Table of density of states near the Fermi level, degree of spin polarisation near the Fermi level and net spin moment per atom for crystals of space group P-3m1

The values in the table are computed ones: the density of states near the Fermi level, degree of spin polarisation near the Fermi level and net spin moment per atom of 11 crystals of space group P-3m1, from r2SCAN+rVV10 runs in VASP. We did not relax the structures with the same method. They had been relaxed with rev-vdW-DF2 before these calculations. Unlike the other columns, the mean atomic mass needs no calculation. It follows from the formula.

\begin{tabular}{lrrrr}
\hline
crystal & mean atomic mass (u) & DOS within 0.2 eV of the Fermi level (states/eV per atom) & degree of spin polarisation (\%) & net moment per atom (μB) \\
\hline
FeI2 & 103.2 & 0.89 & 100.00 & 1.333 \\
FeBr2 & 71.9 & 0.81 & 100.00 & 1.333 \\
FeCl2 & 42.2 & 0.70 & 100.00 & 1.333 \\
TiPtTe2Se2 & 109.3 & 0.48 & 61.40 & 0.046 \\
VPtSe4 & 93.7 & 0.43 & 73.79 & 0.205 \\
CrTe2 & 102.4 & 0.42 & 32.02 & 0.848 \\
ReSnSe4 & 103.5 & 0.36 & 6.93 & 0.418 \\
CrPtSe4 & 93.8 & 0.31 & 37.12 & 0.412 \\
ZrVSe2S2 & 60.7 & 0.30 & 78.49 & 0.176 \\
VSn2S6 & 53.4 & 0.29 & 94.94 & 0.110 \\
Zr2VSe6 & 78.6 & 0.28 & 69.56 & 0.123 \\
\hline
\end{tabular}

Averaged over the 3 crystals that contain iron, the net spin moment per atom is 1.333 μB. For the remaining crystals the average is 0.292 μB. The net spin moment per atom and the density of states near the Fermi level broadly move together here. Where the net spin moment per atom is larger, the density of states near the Fermi level is mostly higher too. Compare CrPtSe4 with TiPtTe2Se2. Although CrPtSe4 has a larger net spin moment per atom (0.412 μB versus 0.046 μB), its density of states near the Fermi level is lower (0.31 states/eV per atom versus 0.48 states/eV per atom). Likewise, ReSnSe4 has a larger net spin moment per atom than VPtSe4 (0.418 μB and 0.205 μB), whereas its density of states near the Fermi level, 0.36 states/eV per atom, is lower than the 0.43 states/eV per atom of VPtSe4.